The table below gives the volume per atom, band gap and density for 6 crystals that contain oxygen, all of them calculated with AM05 in VASP.

```
crystal,structure,volume per atom (Å³),band gap (eV),density (g/cm³)
PaBaO3,cubic perovskite,17.560,0.0,7.875
V2MoO8,Cmm2,13.146,0.9,3.741
Nb2MoO8,Cmm2,13.912,1.3,4.446
Ta2MoO8,Cmm2,13.812,1.4,6.403
SiO2,fluorite,7.822,1.9,4.252
LaScTa2O8,C222,14.830,2.4,6.287
```

As a rule, though not without exception, a crystal with a larger volume per atom also has a higher density here. This does not hold for V2MoO8 and SiO2. Although V2MoO8 has the larger volume per atom (13.146 Å³ against 7.822 Å³), its density (3.741 g/cm³) is lower than that of SiO2 (4.252 g/cm³). I obtained densities from the relation ρ = 1.6605 × m/V, where m is the mean atomic mass in u, V is the volume per atom in Å³, and ρ is in g/cm³. The density increases steadily along the series V2MoO8 3.741 g/cm³, Nb2MoO8 4.446 g/cm³, Ta2MoO8 6.403 g/cm³, in which a single element moves down its group.